**Status of the density of states near the Fermi level and Fermi velocity calculations for crystals that contain nickel**

The table below lists the density of states near the Fermi level and Fermi velocity I have calculated so far for 18 crystals that contain nickel, using WC in Elk. The starting point was a set of structures relaxed earlier with PBEsol. I list the mean atomic mass for reference. It comes from the chemical formula, not from the calculations.

| crystal | mean atomic mass (u) | DOS within 0.2 eV of the Fermi level (states/eV per atom) | mean Fermi velocity (×10⁵ m/s) |
|---|---|---|---|
| NiSi (Pmmn) | 43.39 | 0.276 | 5.83 |
| NiIrSi2 (Pmm2) | 76.77 | 0.286 | 5.43 |
| NiSi2 (fluorite) | 38.29 | 0.297 | 6.68 |
| TaNi2 (I4/mmm) | 99.45 | 0.438 | 4.20 |
| AlNiCuPt (P4mm) | 86.08 | 0.492 | 4.48 |
| Ni3Si (Cu3Au type) | 51.04 | 0.551 | 1.51 |
| NiPdSi (half-Heusler) | 64.40 | 0.577 | 6.97 |
| Ni3Ge (Cu3Au type) | 62.18 | 0.586 | 1.46 |
| Ni3Sn (Cu3Au type) | 73.70 | 0.690 | 1.49 |
| NiMo3 (Cu3Au type) | 86.64 | 0.814 | 5.35 |
| TaNbNi2 (P4/mmm) | 97.81 | 0.969 | 3.91 |
| ZnNi3 (Cu3Au type) | 60.36 | 1.032 | 2.49 |
| Fe2Ni (antifluorite) | 56.79 | 1.134 | 2.54 |
| NiIrRu2 (Pmm2) | 113.26 | 1.189 | 3.12 |
| Co2NiSn (P4/mmm) | 73.82 | 1.323 | 1.52 |
| NiRu (P4/mmm) | 79.88 | 1.347 | 3.78 |
| ErNiSb (half-Heusler) | 115.90 | 2.569 | 0.50 |
| DyNiSb (half-Heusler) | 114.32 | 2.720 | 0.41 |

DyNiSb comes out with the highest density of states near the Fermi level in the table, 2.720 states/eV per atom, while the lowest density of states near the Fermi level, 0.276 states/eV per atom, belongs to NiSi. On the whole, a lower Fermi velocity is mostly found in the crystals whose density of states near the Fermi level is higher. The trend fails for NiRu and Ni3Ge. NiRu leads in density of states near the Fermi level, 1.347 states/eV per atom to 0.586 states/eV per atom, and yet its Fermi velocity of 3.78 ×10⁵ m/s is higher than the 1.46 ×10⁵ m/s of Ni3Ge. Down the group, the density of states near the Fermi level goes up at every step: Ni3Si 0.551 states/eV per atom, Ni3Ge 0.586 states/eV per atom, Ni3Sn 0.690 states/eV per atom. For the 5 entries that contain silicon, I get a mean density of states near the Fermi level of 0.397 states/eV per atom. The other crystals give a mean of 1.177 states/eV per atom. The density of states near the Fermi level of NiPdSi, 0.577 states/eV per atom, is close to that of Ni3Ge, 0.586 states/eV per atom. The Fermi velocity is not, since I get 6.97 ×10⁵ m/s and 1.46 ×10⁵ m/s.